Films with (110) faces that contain silicon: surface energy and mean nearest-neighbour distance

For each of 13 films with (110) faces that contain silicon, the table gives surface energy and mean nearest-neighbour distance. These are PET-OMAD-S results obtained with UPET 0.3.1.

| crystal | crystal structure | film | surface energy (J/m²) | mean nearest-neighbour distance (Å) |
|---|---|---|---|---|
| VWSi4(110) | C2/m | 11.7 Å | 2.4 | 2.518 |
| AlW2Si3(110) | P4mm | 9.1 Å | 2.4 | 2.559 |
| ZrTiSi4(110) | F222 | 8.6 Å | 2.1 | 2.536 |
| WMoSi3Ge(110) | P4mm | 6.9 Å | 2.1 | 2.553 |
| VWSi2Ge2(110) | P4/mmm | 6.8 Å | 2.0 | 2.548 |
| TiVSi4(110) | F222 | 4.0 Å | 1.9 | 2.445 |
| CoSi2(110) | fluorite | 3.8 Å | 1.9 | 2.258 |
| Li2SiO3(110) | Cmc2_1 | 9.2 Å | 1.6 | 1.692 |
| SnSiO4(110) | I4_1/amd | 9.3 Å | 1.2 | 1.725 |
| Sc2Si2O7(110) | C2/m | 10.1 Å | 0.9 | 1.711 |
| Mg2Si(110) | antifluorite | 4.5 Å | 0.8 | 2.670 |
| Sr2Si(110) | Pnma | 8.6 Å | 0.5 | 3.079 |
| Cs2SiF6(110) | Fm-3m | 9.4 Å | 0.1 | 2.009 |

The mean surface energy is 2.2 J/m² among the 4 crystals that contain tungsten and 1.2 J/m² among the others. Surface energy and mean nearest-neighbour distance show no clear relation in this table.